### Ionisation energy and minimum direct gap of films that contain lanthanum

We ran PBE calculations in VASP 6.6.1 on 14 films that contain lanthanum, and the table shows the resulting ionisation energy and minimum direct gap.

\begin{tabular}{lrrrr}
\hline
crystal & crystal structure & film & ionisation energy (eV) & minimum direct gap (eV) \\
\hline
La2YSc2InN6(010) & – & 7 Å, La at the surface & 2.022 & 0.384 \\
SrLaI4(001) & C2/c & 6.2 Å & 2.956 & 0.370 \\
NaLaO2(110) & I4\_1/amd & 8.5 Å & 3.380 & 1.712 \\
LaCuO2(10-10) & R-3m & 6.7 Å & 4.091 & 0.204 \\
La4Y2O9(001) & C2/m & 8.8 Å & 4.918 & 3.470 \\
LaInO3(001) & Pnma & 8.7 Å & 5.460 & 2.017 \\
La2MgTiO6(010) & P2\_1/c & 8.5 Å & 5.722 & 3.072 \\
La2ScAlO6(11-20) & R-3 & 11.2 Å & 5.872 & 3.906 \\
LaAlO3(100) & I4/mcm & 8.1 Å & 6.077 & 3.776 \\
LaGaO3(11-20) & R-3c & 8.4 Å & 6.079 & 2.648 \\
LaSeBr(010) & Pnma & 4.5 Å & 6.119 & 2.814 \\
LaTi2TaO8(100) & I-4m2 & 7.1 Å & 6.808 & 3.180 \\
RbLaCl4(11-20) & R-3m & 5.1 Å & 7.011 & 4.403 \\
LaCl3(0001) & – & 9 Å, Cl at the surface & 7.214 & 3.665 \\
\hline
\end{tabular}

The largest minimum direct gap in the table belongs to RbLaCl4(11-20) (4.403 eV), and the smallest to LaCuO2(10-10) (0.204 eV). The minimum direct gap and the ionisation energy broadly move together here, with a larger minimum direct gap typically paired with a higher ionisation energy. One exception to this is La4Y2O9(001), which has a larger minimum direct gap than LaGaO3(11-20) (3.470 eV against 2.648 eV), yet its ionisation energy of 4.918 eV is lower than the 6.079 eV of LaGaO3(11-20). Likewise, La2ScAlO6(11-20) has a larger minimum direct gap than LaTi2TaO8(100), with 3.906 eV against 3.180 eV, and still its ionisation energy of 5.872 eV is lower than the 6.808 eV found for LaTi2TaO8(100).